The table lists volume per atom, Debye temperature, Poisson's ratio and bulk modulus for 10 crystals of four elements, calculated with PET-OMat-S in UPET. It should be kept in mind that these calculations say nothing about whether each crystal can actually be made. Some of them are known only on paper.

```
crystal             volume per atom (Å³)  elastic Debye temperature (K)  Poisson's ratio  bulk modulus (GPa)
Pb4TeSeS2 (C2/m)                  29.754                            181             0.30                  47
Cd2GeSnAs4 (Aem2)                 28.202                            222             0.29                  46
Na3SbSe3S (R3m)                   26.461                            156             0.32                  18
MgZnCd2S4 (I-4)                   23.766                            274             0.33                  57
Pd2Sb2PI (P2_1)                   22.795                            216             0.36                  78
AlGa2As2P (Imm2)                  22.706                            364             0.24                  67
Ti2NbAl3Co2 (Pmm2)                14.632                            439             0.31                 134
Co6PtRh4Ir (P1)                   12.851                            390             0.25                 157
NbVCrN3 (P-62m)                   10.071                            685             0.30                 273
CrMo3CN3 (Pm)                      9.755                            720             0.28                 342
```

The Debye temperature ranges from 156 K for Na3SbSe3S to 720 K for CrMo3CN3. As a rule, though not without exceptions, the Debye temperature is lower for crystals whose volume per atom is larger. The tendency does not hold for Pb4TeSeS2 and Na3SbSe3S. Although the volume per atom of Pb4TeSeS2 is larger (29.754 Å³ compared with 26.461 Å³), its Debye temperature of 181 K is higher than the 156 K of Na3SbSe3S. The mean Debye temperature is 204 K for the 3 crystals that contain sulfur and 434 K for all other entries.